The table gives calculated values of the formation energy, Young's modulus, minimum optical phonon frequency and elastic constant C33 for 14 crystals of three elements. The calculations were done in MACE with MACE-MPA-0.

| crystal | formation energy (eV/atom) | Young's modulus (GPa) | min. optical phonon at Γ (cm⁻¹) | C33 (GPa) |
|---|---|---|---|---|
| Nb3Co7Mo3 (R3m) | -0.1307 | 215 | 79.1 | 363 |
| NiCuRu (I4mm) | 0.1582 | 215 | 137.3 | 255 |
| Fe4Co3Pd (P4/mmm) | -0.0215 | 197 | 86.6 | 226 |
| Zr3Ge3N8 (R3) | -0.5898 | 121 | 87.3 | 222 |
| InAgO (P4/mmm) | -0.3066 | 20 | -153.1 | 144 |
| LuScO3 (R-3c) | -3.5530 | 151 | -238.2 | 143 |
| Co2CuAg (P4mm) | 0.1945 | 122 | 91.0 | 131 |
| ZnNiSe2 (R-3m) | -0.2513 | 85 | 64.3 | 122 |
| CoAuPb4 (I422) | 0.1499 | 39 | 12.6 | 88 |
| KGa9Co2 (P6/mmm) | -0.2421 | 76 | 26.7 | 82 |
| GaAlSb2 (P-4m2) | -0.1688 | 66 | 63.4 | 73 |
| In2SbP (R-3m) | 0.0184 | 58 | 56.9 | 70 |
| LaTlS2 (R-3m) | -1.5382 | 51 | 38.2 | 55 |
| Ge3Sn2Pb3 (P3m1) | 0.2192 | 15 | 15.0 | 35 |

The Young's modulus and the elastic constant C33 seem to follow each other: in most cases, a crystal with a higher Young's modulus also has a higher elastic constant C33. An exception is KGa9Co2: its Young's modulus is higher than that of InAgO (76 GPa against 20 GPa), yet its elastic constant C33 is lower (82 GPa against 144 GPa). Of the crystals in the table, Nb3Co7Mo3 has the highest elastic constant C33, at 363 GPa, and Ge3Sn2Pb3 has the lowest elastic constant C33, at 35 GPa.

A negative entry in the phonon table should be read as an imaginary frequency. Its presence tells us that this form of the structure is not stable.